Point defects in crystals that contain indium: distance to the site's neighbours and change in volume per atom

Logged here are 15 point defects in crystals that contain indium with their distance to the site's neighbours and change in volume per atom, computed at the MACE-MPA-0 level using MACE 0.3.16.

```
crystal     crystal structure                                                               defect  mean distance to neighbours (Å)  change in volume (%)
ScInCu2O4                C2/m  N-doped, −0.75% biaxial strain in the (001) plane, cell of 32 atoms                            1.791                   0.3
Ga4InCu3O8               Pmm2                                           Zn-doped, cell of 32 atoms                            2.112                   0.6
Ga3InB2P6                P3m1                                           Al-doped, cell of 36 atoms                            2.341                   0.2
InCuF4                   C2/m                                           Sn-doped, cell of 30 atoms                            2.429                   3.6
ScAl2In3N6               P3m1                                            S-doped, cell of 48 atoms                            2.443                   2.5
ScGa2InO6                  R3                                           Hg-doped, cell of 40 atoms                            2.456                   1.0
YIn3N4                   Pmmm                                                             16.7% Pb                            2.471                   3.6
AlIn5As6                   Cm                                           Ge-doped, cell of 24 atoms                            2.601                   0.3
In2CS                     R3m                                                             14.3% As                            2.637                   4.0
Al2InAsP2                  Cm                                                               25% Se                            2.660                   1.8
In2S3                    R-3c                                           Ge-doped, cell of 30 atoms                            2.687                   3.6
Ga3InP4                  Amm2                                           Te-doped, cell of 32 atoms                            2.732                   2.1
GaIn2Sb2As               P3m1                                           Sn-doped, cell of 24 atoms                            2.749                   0.0
InCuSe2                 I-42d                                           Ca-doped, cell of 32 atoms                            2.798                   3.5
SrIn2P2              P6_3/mmc                                           La-doped, cell of 30 atoms                            3.003                  -0.4
```

The largest change in volume per atom in the table belongs to In2CS with 14.3% As (4.0 %), and the smallest to La-doped SrIn2P2 (-0.4 %). In this table there is no clear relation between change in volume per atom and distance to the site's neighbours. Of the crystals listed, 5 contain gallium. Their mean change in volume per atom is 0.8 %, whilst the others come to 2.3 %.